**Tabulated band gap and formation energy of crystals that contain scandium**

Calculations with PBEsol in CP2K provided the band gap and formation energy of 7 crystals that contain scandium, which are listed in the table below. The mean atomic mass requires no calculation, since it is determined by the formula alone.

```json
[
  {"crystal": "LiScO2 (P4_12_12)", "band gap (eV)": 4.240, "mean atomic mass (u)": 21, "formation energy (eV/atom)": -2.92},
  {"crystal": "LaScO3 (C2/m)", "band gap (eV)": 2.906, "mean atomic mass (u)": 46, "formation energy (eV/atom)": -3.50},
  {"crystal": "Y4ScInN6 (P-6m2)", "band gap (eV)": 0.861, "mean atomic mass (u)": 50, "formation energy (eV/atom)": -1.46},
  {"crystal": "ScTi2B6 (R-3m)", "band gap (eV)": 0.000, "mean atomic mass (u)": 23, "formation energy (eV/atom)": -1.06},
  {"crystal": "Sc2SnPbO6 (P4/mmm)", "band gap (eV)": 0.000, "mean atomic mass (u)": 51, "formation energy (eV/atom)": -1.99},
  {"crystal": "Sc6CoTe2 (P-62m)", "band gap (eV)": 0.000, "mean atomic mass (u)": 65, "formation energy (eV/atom)": -0.69},
  {"crystal": "ScGaN2 (P4/mmm)", "band gap (eV)": 0.000, "mean atomic mass (u)": 36, "formation energy (eV/atom)": -1.09}
]
```

With -0.69 eV/atom, the formation energy of Sc6CoTe2 is the highest in the table. That of LaScO3, -3.50 eV/atom, is the lowest. For most pairs of crystals, the one with the larger band gap has the lower formation energy. One counterexample is LiScO2, whose band gap of 4.240 eV is larger than that of LaScO3 (2.906 eV). Its formation energy of -2.92 eV/atom is nevertheless higher than the -3.50 eV/atom found for LaScO3.